**Computed density of states near the Fermi level and lattice parameter a for a set of crystals of space group R3m that contain antimony**

The following table gives the density of states near the Fermi level and lattice parameter a of 6 crystals of space group R3m that contain antimony, as calculated in SIESTA 5.4.2 with WC.

```
crystal      DOS within 0.2 eV of the Fermi level (states/eV per atom)  a (Å)
AlInSbN                                                           0.25   3.91
BSbAsP                                                            0.23   3.19
LuScBiSb                                                          0.18   4.23
In4SbP2N                                                          0.13   4.11
Ga2In3Sb4As                                                       0.04   4.46
Ga3BSb4                                                           0.04   4.20
```

Of the crystals in the table, Ga2In3Sb4As has the largest lattice parameter a, at 4.46 Å, and BSbAsP has the smallest, at 3.19 Å. The density of states near the Fermi level and the lattice parameter a mostly move in opposite directions. A crystal with a higher density of states near the Fermi level usually has a smaller lattice parameter a. Compare AlInSbN and BSbAsP: the density of states near the Fermi level is higher for AlInSbN (0.25 states/eV per atom as opposed to 0.23 states/eV per atom), yet the lattice parameter a of AlInSbN is larger, at 3.91 Å against 3.19 Å.